# Shear modulus and bulk modulus in a set of crystals that contain nickel

Here are 19 crystals that contain nickel. The columns show shear modulus and bulk modulus. These are calculated values. The method is MACE-MPA-0, and the program is MACE 0.3.16.

| crystal | structure | shear modulus (GPa) | bulk modulus (GPa) |
|---|---|---|---|
| Co2Ni5Pt | Cmmm | 105.18 | 220 |
| Nb3Co3Ni5 | Cm | 97.12 | 224 |
| Fe2Co6Ni6PdPt | I4mm | 95.13 | 195 |
| CoNi2Cu | Cmmm | 93.21 | 192 |
| CoNi3Pt2 | Cm | 91.77 | 217 |
| Co2Ni6Pd3Pt | Pmm2 | 81.47 | 196 |
| Co3Ni2Si10 | I4/mmm | 67.64 | 191 |
| GdCo4Ni | Cmmm | 61.04 | 155 |
| CoNiPd2Si2Ge2 | Pm | 58.06 | 146 |
| Mn2ZnNi4Ge | C2/m | 57.02 | 162 |
| Al3In3Ni4 | P2/m | 56.96 | 104 |
| NiAu2Pd2Pt3 | Fmm2 | 46.03 | 174 |
| MgInNi2 | Heusler | 42.64 | 106 |
| In2Ni3Sb2 | Cm | 40.72 | 88 |
| TiNi2Ge | Pmmn | 36.32 | 163 |
| NiIr4Si10 | I4/m | 34.23 | 181 |
| Mg6CoNi2 | P2 | 25.16 | 61 |
| NiCu3Au2Sn2 | Pm | 23.89 | 108 |
| NiPd3Si8 | Pmmm | 19.14 | 136 |

The bulk modulus tends to follow the shear modulus. Crystals whose shear modulus is higher mostly have a bulk modulus that is higher. An exception is CoNiPd2Si2Ge2 compared with NiIr4Si10. Its shear modulus is higher: 58.06 GPa versus 34.23 GPa. Its bulk modulus is lower: 146 GPa versus 181 GPa. Al3In3Ni4 and TiNi2Ge likewise go against the tendency. The shear modulus of Al3In3Ni4 is 56.96 GPa, and that of TiNi2Ge is 36.32 GPa. The higher shear modulus belongs to Al3In3Ni4. Even so, Al3In3Ni4 has the lower bulk modulus. Its value is 104 GPa, compared with 163 GPa for TiNi2Ge. Among these crystals, Co2Ni5Pt has the highest shear modulus. NiPd3Si8 has the lowest one. 10 of the crystals contain cobalt. Their mean shear modulus is 77.58 GPa. For the others it is 39.66 GPa.

Calculations like these leave one question open. Can each crystal actually be made? They do not say, and some crystals here are only predicted.